**Values of maximum gap near the Fermi level and maximum atomic spin moment in point defects in crystals that contain oxygen**

The maximum gap near the Fermi level and maximum atomic spin moment in this table rest on calculations with r2SCAN+rVV10 in the unnamed plane-wave code and cover 14 point defects in crystals that contain oxygen. The geometries rest on a prior relaxation with r2SCAN, a different method from the one used for the values.

```
crystal,crystal structure,defect,max. gap near the Fermi level (eV),max. spin moment of an atom (μB)
ZrTi3O8,Pm,"Ti interstitial, cell of 25 atoms",2.991,0.68
CaGe2O5,Pbam,"B-doped, cell of 32 atoms",1.482,0.45
Ba4Zr3SnO12,P4/mmm,"Zr vacancy (site 1 of 2), cell of 39 atoms",2.613,0.51
CuScO2,P6_3/mmc,"far pair of P dopants, cell of 32 atoms",1.218,0.24
Y2TaNbO8,C2,"N-doped, cell of 24 atoms",2.441,0.58
Ba2LaRuO6,P-1,"Co-doped, cell of 40 atoms",0.464,1.80
Lu3GaO6,R-3,"Cd-doped, cell of 40 atoms",3.880,0.10
HfSn3O8,C222,"Sn vacancy (site 2 of 2), cell of 35 atoms",1.891,0.81
Ga4GeO8,C2/m,"Hg-doped, cell of 26 atoms",1.088,0.27
MgV2O6,Amm2,"P-doped, cell of 36 atoms",0.760,0.34
Sc3GaO6,R-3,"Pb-doped, cell of 40 atoms",2.181,0.17
MnCO3,R-3c,"F interstitial, cell of 41 atoms",1.329,4.25
CaTiGeO5,C2/c,"P-doped, cell of 32 atoms",1.200,0.38
LaYNb2O8,C2,10% Zr,4.011,0.24
```

The maximum atomic spin moment and the maximum gap near the Fermi level show no clear relation in this table. Of all entries, LaYNb2O8 with 10% Zr has the largest maximum gap near the Fermi level (4.011 eV) and Co-doped Ba2LaRuO6 the smallest maximum gap near the Fermi level (0.464 eV).